### Point defects in crystals that contain lanthanum: distance to the site's neighbours, change in volume per atom and gap between filled and empty levels

For 10 point defects in crystals that contain lanthanum, the distance to the site's neighbours, change in volume per atom and gap between filled and empty levels below were calculated with r2SCAN+D3(BJ) in the unnamed plane-wave code.

| crystal | crystal structure | defect | mean distance to neighbours (Å) | change in volume (%) | gap between filled and empty levels (eV) |
|---|---|---|---|---|---|
| LaAlO3 | R-3c | In-doped, cell of 40 atoms | 2.0784 | 3.9 | 4.679 |
| La3SO3 | R-3 | Sb-doped, cell of 28 atoms | 3.1603 | 3.4 | 0.123 |
| CaLa2S4 | I-42d | I-doped, cell of 28 atoms | 3.2541 | 2.5 | 0.000 |
| BaLaAlS4 | P2_1/m | Sn-doped, cell of 28 atoms | 2.4774 | 2.5 | 0.364 |
| La3Au3Bi4 | I-43d | Cd-doped, cell of 40 atoms | 3.0976 | 0.7 | 0.000 |
| LaGaSe2O | Pca2_1 | Ge-doped, cell of 40 atoms | 2.5105 | 0.3 | 0.342 |
| LaYNb2O8 | C2 | Mo-doped, cell of 24 atoms | 1.8611 | -0.2 | 0.617 |
| Ba2LaTaO6 | R-3 | Mo-doped, cell of 40 atoms | 1.9779 | -0.5 | 0.341 |
| La3SbO3 | C2/m | Si-doped, cell of 28 atoms | 3.7752 | -0.5 | 0.000 |
| Sr2LaRuO6 | R-3 | Ca-doped, cell of 40 atoms | 2.2533 | -2.3 | 0.000 |

Crystals with a larger distance to the site's neighbours mostly have a smaller gap between filled and empty levels. An exception: Sb-doped La3SO3 has a larger distance to the site's neighbours than Ca-doped Sr2LaRuO6 (3.1603 Å against 2.2533 Å), and still its gap between filled and empty levels of 0.123 eV is larger than that of Ca-doped Sr2LaRuO6, 0.000 eV. Another exception follows from Sn-doped BaLaAlS4 and Mo-doped Ba2LaTaO6. Although Sn-doped BaLaAlS4 has a larger distance to the site's neighbours (2.4774 Å, against 1.9779 Å for Mo-doped Ba2LaTaO6), its gap between filled and empty levels is larger: 0.364 eV against 0.341 eV.